**Calculated net spin moments per atom of crystals of 5 elements**

In this exercise we work with 6 crystals of 5 elements, whose net spin moments per atom were computed at the BLYP level in SIESTA. Structural relaxation was not part of these runs: it had been done before with PBEsol. The mean atomic mass is not a calculated result: it follows directly from the formula.

| crystal | net moment per atom (μB) | mean atomic mass (u) |
|---|---|---|
| MnCoNi4Pt2Mo8 (I4/mmm) | 0.09 | 94 |
| LaScRuBiO6 (R3) | 0.10 | 59 |
| La2MnCoSiGe (Pmm2) | 0.10 | 82 |
| La2MnCoSiGe (Pm) | 0.16 | 82 |
| Ta2FeRuPb4O12 (I4/mmm) | 0.30 | 77 |
| LaScFeBiO6 (R3) | 0.50 | 54 |

Net spin moment per atom and mean atomic mass tend to move in opposite directions here, a larger net spin moment per atom mostly coming with a lower mean atomic mass. Against the tendency, La2MnCoSiGe (Pm) combines a larger net spin moment per atom than LaScRuBiO6 (0.16 μB against 0.10 μB) with a mean atomic mass that is higher (82 u against 59 u). The net spin moment per atom ranges from 0.09 μB for MnCoNi4Pt2Mo8 up to 0.50 μB for LaScFeBiO6.